Here you will find 14 point defects in crystals that contain indium with their distance to the site's neighbours and maximum atomic spin moment, each value calculated using PBEsol as implemented in the unnamed code.

| crystal | crystal structure | defect | mean distance to neighbours (Å) | max. spin moment of an atom (μB) |
|---|---|---|---|---|
| In2SeS | – | P-doped, sheet, cell of 36 atoms | 2.4875 | 0.26 |
| YScInN3 | I4mm | Si-doped, cell of 30 atoms | 2.5865 | 0.24 |
| InCuSe2 | I-42d | Co-doped, cell of 40 atoms | 2.3358 | 1.75 |
| Al3Ga2InN6 | Cm | Eu-doped, cell of 48 atoms | 2.2274 | 5.89 |
| Ga3InCu4O8 | P2/m | 12.5% Pd | 1.9774 | 0.25 |
| GaInS2 | – | Cd-doped, sheet, cell of 36 atoms | 2.5956 | 0.08 |
| InNi3 | Cu3Au type | Pt-doped, cell of 32 atoms | 2.6622 | 0.27 |
| In2S3 | R-3c | Ag-doped, cell of 40 atoms | 2.5744 | 0.36 |
| Na3InP2O8 | C2/m | N-doped, cell of 42 atoms | 1.6360 | 0.49 |
| In2Si2O7 | C2/m | Hg-doped, cell of 33 atoms | 2.3089 | 0.20 |
| AlInFe2Co4 | R-3m | 12.5% Cr | 2.6614 | 2.74 |
| In2Se3 | – | P-doped, sheet, cell of 30 atoms | 2.6043 | 0.32 |
| InN | zinc blende | Ag-doped, cell of 32 atoms | 2.2012 | 0.38 |
| YAlGaInO6 | R3 | Sn-doped, cell of 40 atoms | 2.2407 | 0.14 |

If you sort the entries by distance to the site's neighbours, the maximum atomic spin moment does not follow any clear pattern. A similar distance to the site's neighbours does not guarantee a similar maximum atomic spin moment. Compare Pt-doped InNi3 (2.6622 Å, 0.27 μB) with AlInFe2Co4 with 12.5% Cr (2.6614 Å, 2.74 μB). The maximum atomic spin moment spans a range from 0.08 μB for Cd-doped GaInS2 up to 5.89 μB for Eu-doped Al3Ga2InN6, which mark the smallest and largest values in the set.